### Calculated effective hole mass, band gap, effective electron mass and maximum zone-centre phonon frequency without LO shift of crystals of three elements

Using the unnamed code with r2SCAN+rVV10, I calculated the effective hole mass, band gap, effective electron mass and maximum zone-centre phonon frequency without LO shift of 9 crystals of three elements, and these are the values.

\begin{tabular}{lrrrrr}
\hline
crystal & structure & hole mass (mₑ) & band gap (eV) & electron mass (mₑ) & max. phonon at Γ, no LO shift (cm⁻¹) \\
\hline
Al3As2P & P3m1 & 0.30 & 1.7 & 0.32 & 436.8 \\
Li5BrCl4 & I4/mmm & 1.00 & 6.6 & 0.45 & 376.0 \\
W3MoS8 & P-6m2 & 0.71 & 1.0 & 0.66 & 472.6 \\
WMoO6 & Pmn2\_1 & 1.73 & 1.7 & 0.84 & 1066.0 \\
Sc5AlN6 & P-6m2 & 0.38 & 1.1 & 0.48 & 795.4 \\
ZrPdS4 & P2/m & 0.57 & 0.3 & 0.38 & 338.0 \\
ScTaO4 & Pnc2 & 2.77 & 4.1 & 1.43 & 861.6 \\
K2BrCl & P4/mmm & 1.41 & 5.3 & 0.41 & 155.8 \\
AgAu3O2 & R-3m & 0.35 & 1.1 & 0.71 & 576.1 \\
\hline
\end{tabular}

Most crystals with a higher maximum zone-centre phonon frequency without LO shift also have a larger effective electron mass. Compared with K2BrCl, Al3As2P has a higher maximum zone-centre phonon frequency without LO shift (436.8 cm⁻¹ against 155.8 cm⁻¹) and still an effective electron mass that is smaller (0.32 mₑ against 0.41 mₑ). Averaged over the 3 crystals that contain oxygen, the maximum zone-centre phonon frequency without LO shift is 834.6 cm⁻¹, against 429.1 cm⁻¹ for the rest.